The defect formation energy and maximum gap near the Fermi level below are computed values. We got them with PBEsol in VASP 6.6.1, for 15 oxygen interstitials.

| crystal | crystal structure | defect | defect formation energy (eV) | max. gap near the Fermi level (eV) |
|---|---|---|---|---|
| MgZn2Te3 | P3m1 | O interstitial, cell of 25 atoms | -1.6 | 1.2 |
| NaCrO2 | C2/m | O interstitial, cell of 33 atoms | 2.0 | 1.4 |
| Cr2O3 | R-3c | O interstitial, cell of 41 atoms | 6.3 | 1.3 |
| Zr3Si3N8 | R3 | O interstitial, cell of 29 atoms | -1.7 | 2.6 |
| GaInO3 | R3c | O interstitial, cell of 41 atoms | 2.0 | 1.5 |
| Si5SnN8 | R-3m | O interstitial, cell of 29 atoms | 0.3 | 2.1 |
| Cs3HF2 | Immm | O interstitial, cell of 31 atoms | -3.5 | 3.2 |
| Li2Si2O5 | Ccc2 | O interstitial, cell of 37 atoms | 1.5 | 3.7 |
| Sc2GaInO6 | R3 | O interstitial, cell of 41 atoms | 1.5 | 2.9 |
| Mg2SiSnO6 | R3 | O interstitial, cell of 41 atoms | 2.2 | 2.9 |
| ZnIn4CdO8 | F-43m | O interstitial, cell of 29 atoms | 1.4 | 0.3 |
| SiC | P3m1 | O interstitial, cell of 41 atoms | 1.0 | 1.3 |
| AlGa4InN6 | Cm | O interstitial, cell of 37 atoms | 1.2 | 1.2 |
| MgGaInO4 | R3m | O interstitial, cell of 29 atoms | 1.6 | 1.5 |
| Ag5IO6 | R-3c | O interstitial, cell of 25 atoms | 1.3 | 0.2 |

What about the maximum gap near the Fermi level and the defect formation energy? In this table I don't see a clear link between them. The defect formation energy runs from -3.5 eV for the O interstitial in Cs3HF2 up to 6.3 eV for the O interstitial in Cr2O3. Now group them. Crystals that contain oxygen: 9 of them, mean defect formation energy 2.2 eV. All the others: mean defect formation energy -0.7 eV.

We treat neutral defects only. Atoms are exchanged with the pure elements when we compute the energies.